### Computed density of states near the Fermi level and lattice parameter a for crystals of space group P4/mmm that contain iridium

Here we summarize LDA calculations in Quantum ESPRESSO of the density of states near the Fermi level and lattice parameter a for 9 crystals of space group P4/mmm that contain iridium.

| crystal | DOS within 0.2 eV of the Fermi level (states/eV per atom) | a (Å) |
|---|---|---|
| Pt3Ir | 1.595 | 2.7409 |
| NbCu2Ir | 0.924 | 3.6878 |
| NbAl2Ir | 0.550 | 3.9434 |
| Mn6NiIrN2 | 1.153 | 3.6580 |
| NiIrSi4 | 0.178 | 3.8936 |
| NbIrRu2 | 0.891 | 3.8405 |
| TaCuIr2 | 0.184 | 3.9377 |
| Co2IrSi3 | 0.658 | 2.8316 |
| Al2Ir | 0.317 | 4.2188 |

The density of states near the Fermi level and the lattice parameter a tend to move in opposite directions, so a higher density of states near the Fermi level usually comes with a smaller lattice parameter a. The trend does not hold for NbCu2Ir and Co2IrSi3. With 0.924 states/eV per atom against 0.658 states/eV per atom, NbCu2Ir has the higher density of states near the Fermi level, and still its lattice parameter a, at 3.6878 Å, is larger than that of Co2IrSi3, at 2.8316 Å. The lattice parameter a is largest for Al2Ir, with 4.2188 Å, and smallest for Pt3Ir, with 2.7409 Å.